Computed minimum direct gap, birefringence and refractive index of selected crystals of two elements

Each row of the table is one of 15 crystals of two elements. The columns give the minimum direct gap, birefringence and refractive index. All entries were obtained with PBE+D3(BJ) in the unnamed plane-wave code.

| crystal | structure | minimum direct gap (eV) | birefringence, extraordinary less ordinary index | long-wavelength refractive index |
|---|---|---|---|---|
| TaF5 | I4/m | 5.2 | 0.00 | 1.51 |
| NbF5 | I4/m | 4.5 | 0.00 | 1.54 |
| CdCl2 | P-4m2 | 3.0 | -0.07 | 1.78 |
| CdCl2 | fluorite | 2.5 | 0.00 | 2.09 |
| SnF4 | I4/mmm | 3.4 | -0.01 | 1.57 |
| GeF4 | I4/mmm | 4.2 | -0.04 | 1.50 |
| SbI3 | R-3 | 2.0 | -0.33 | 2.75 |
| Al2O3 | R-3 | 5.9 | -0.04 | 1.77 |
| BiF5 | I4/m | 2.3 | 0.06 | 1.61 |
| PF5 | I4/m | 6.0 | 0.09 | 1.38 |
| AlS | P6_3mc | 2.4 | -0.34 | 2.45 |
| BAs | zinc blende | 3.3 | 0.00 | 3.12 |
| KF | rock salt | 6.2 | 0.00 | 1.41 |
| TiF4 | I4/mmm | 3.1 | 0.02 | 1.69 |
| CaCl2 | R-3m | 5.6 | -0.07 | 1.68 |

Crystals with a larger minimum direct gap mostly have a lower refractive index. Compare BAs with BiF5. BAs has the larger minimum direct gap of the two, 3.3 eV against 2.3 eV. Its refractive index is still higher, 3.12 against 1.61. This pair is an exception. The 8 crystals that contain fluorine have a mean refractive index of 1.53. The others have a mean of 2.23.